The table lists the mean nearest-neighbour distance and density of 11 crystals of four elements, calculated with MACE-MPA-0 in MACE 0.3.16. Mean atomic mass is derived from the formula, not from the calculations.

```json
[
  {"crystal": "GdBi2ClO4", "structure": "P4/mmm", "mean atomic mass (u)": 84.3, "mean nearest-neighbour distance (Å)": 2.425, "density (g/cm³)": 7.951},
  {"crystal": "Al2BSbAs2", "structure": "Imm2", "mean atomic mass (u)": 56.1, "mean nearest-neighbour distance (Å)": 2.272, "density (g/cm³)": 4.298},
  {"crystal": "Zn4PbSeS4", "structure": "R3m", "mean atomic mass (u)": 67.6, "mean nearest-neighbour distance (Å)": 2.422, "density (g/cm³)": 4.787},
  {"crystal": "Si5SnPbC5", "structure": "Cm", "mean atomic mass (u)": 43.9, "mean nearest-neighbour distance (Å)": 1.979, "density (g/cm³)": 4.766},
  {"crystal": "LaGdV2O6", "structure": "P4/mmm", "mean atomic mass (u)": 49.4, "mean nearest-neighbour distance (Å)": 2.127, "density (g/cm³)": 6.724},
  {"crystal": "La2Al3BiO9", "structure": "P-3m1", "mean atomic mass (u)": 47.4, "mean nearest-neighbour distance (Å)": 2.065, "density (g/cm³)": 7.096},
  {"crystal": "ZrHfPb2O6", "structure": "Imm2", "mean atomic mass (u)": 78.0, "mean nearest-neighbour distance (Å)": 2.118, "density (g/cm³)": 8.675},
  {"crystal": "K2HfSb2S6", "structure": "P-3", "mean atomic mass (u)": 63.0, "mean nearest-neighbour distance (Å)": 2.657, "density (g/cm³)": 3.735},
  {"crystal": "MgHgSi2O6", "structure": "R3", "mean atomic mass (u)": 37.7, "mean nearest-neighbour distance (Å)": 1.869, "density (g/cm³)": 6.141},
  {"crystal": "Sc2AlInN4", "structure": "Cm", "mean atomic mass (u)": 36.0, "mean nearest-neighbour distance (Å)": 2.164, "density (g/cm³)": 5.379},
  {"crystal": "TaNbWP3", "structure": "P3m1", "mean atomic mass (u)": 91.8, "mean nearest-neighbour distance (Å)": 2.471, "density (g/cm³)": 10.134}
]
```

The mean nearest-neighbour distance and the mean atomic mass tend to rise together. Where the mean nearest-neighbour distance is larger, the mean atomic mass is mostly higher. Al2BSbAs2 departs from the tendency relative to ZrHfPb2O6: a larger mean nearest-neighbour distance (2.272 Å against 2.118 Å) with a lower mean atomic mass (56.1 u against 78.0 u). The comparison of Sc2AlInN4 with La2Al3BiO9 gives another exception. The values of mean nearest-neighbour distance are 2.164 Å for Sc2AlInN4 and 2.065 Å for La2Al3BiO9, and those of mean atomic mass are 36.0 u and 47.4 u. The mean nearest-neighbour distance of Sc2AlInN4 is thus larger, while its mean atomic mass is lower. Calculations of this kind say nothing about whether each crystal can be made, and some of these crystals exist only on paper.